Calculated lattice parameter a, density of states near the Fermi level and density of crystals of space group P4/nmm that contain germanium

For this report, the lattice parameter a, density of states near the Fermi level and density of 8 crystals of space group P4/nmm that contain germanium were calculated with r2SCAN using GPAW 26.7.0, and the results are collected in the following table. Unlike the other columns, the mean atomic mass was not calculated but taken from the formula of each crystal.

| crystal | mean atomic mass (u) | a (Å) | DOS within 0.2 eV of the Fermi level (states/eV per atom) | density (g/cm³) |
|---|---|---|---|---|
| TaPtGe | 149.55 | 3.92 | 0.65 | 14.6 |
| TaPdGe | 120.00 | 3.88 | 0.62 | 11.8 |
| VPdGe | 76.66 | 3.67 | 0.90 | 8.5 |
| Cu2Ge | 66.57 | 3.70 | 0.33 | 8.1 |
| ZrCuGe2 | 75.01 | 3.79 | 0.40 | 7.6 |
| Be2CdGe2 | 55.14 | 3.91 | 0.20 | 5.9 |
| CaBe2Ge2 | 40.67 | 4.01 | 0.12 | 4.2 |
| NaAlGe | 40.87 | 4.15 | 0.10 | 3.2 |

Of all the crystals in the table, NaAlGe has the largest lattice parameter a at 4.15 Å, while VPdGe has the smallest lattice parameter a at 3.67 Å. In most cases, the crystals with a larger lattice parameter a are the ones whose density of states near the Fermi level is lower, so the two properties tend to change in opposite directions. Not all crystals fit this pattern, as the case of TaPtGe and Cu2Ge shows: the lattice parameter a of TaPtGe is larger (3.92 Å against 3.70 Å), while its density of states near the Fermi level is higher (0.65 states/eV per atom against 0.33 states/eV per atom). The crystals TaPtGe and Be2CdGe2 show that a similar lattice parameter a does not mean a similar density of states near the Fermi level, since their lattice parameter a values are 3.92 Å and 3.91 Å but their density of states near the Fermi level values are 0.65 states/eV per atom and 0.20 states/eV per atom.